# Calculated densities of states near the Fermi level of crystals that contain hafnium

Calculations with PBEsol in SIESTA 5.4.2 supplied the densities of states near the Fermi level shown here for 7 crystals that contain hafnium. Keep in mind where the structures come from. They were relaxed earlier with PBE. A note on the mass column. No calculation is needed for it. It comes from the chemical formula alone.

```
crystal    structure  mean atomic mass (u)  DOS within 0.2 eV of the Fermi level (states/eV per atom)
HfTiSi2         Cmmm                 70.63                                                       0.53
HfTaSi2         Cmmm                103.90                                                       0.49
ZrHfSi2         Cmmm                 81.47                                                       0.47
CaMgHf2P4     P4/mmm                 68.16                                                       0.25
HfWSi2        P4/mmm                104.62                                                       0.62
Zr2Hf3N5        R-3m                 78.80                                                       0.33
ZrHfSi4         Amm2                 63.68                                                       0.23
```

Now compare mean atomic mass and density of states near the Fermi level. Crystals with a higher mean atomic mass mostly have a higher density of states near the Fermi level as well. This is a tendency, not a strict rule. The trend does not hold for every pair. Compare ZrHfSi2 with HfTiSi2. The mean atomic mass of ZrHfSi2 is 81.47 u, that of HfTiSi2 is 70.63 u. But the density of states near the Fermi level of ZrHfSi2 is lower, at 0.47 states/eV per atom against 0.53 states/eV per atom. Compare two groups. Group one: the 3 crystals that contain zirconium, with a mean density of states near the Fermi level of 0.34 states/eV per atom. Group two: the rest, with 0.47 states/eV per atom. Start with the extremes. HfWSi2 has the highest density of states near the Fermi level in the table, at 0.62 states/eV per atom. ZrHfSi4 has the lowest, at 0.23 states/eV per atom.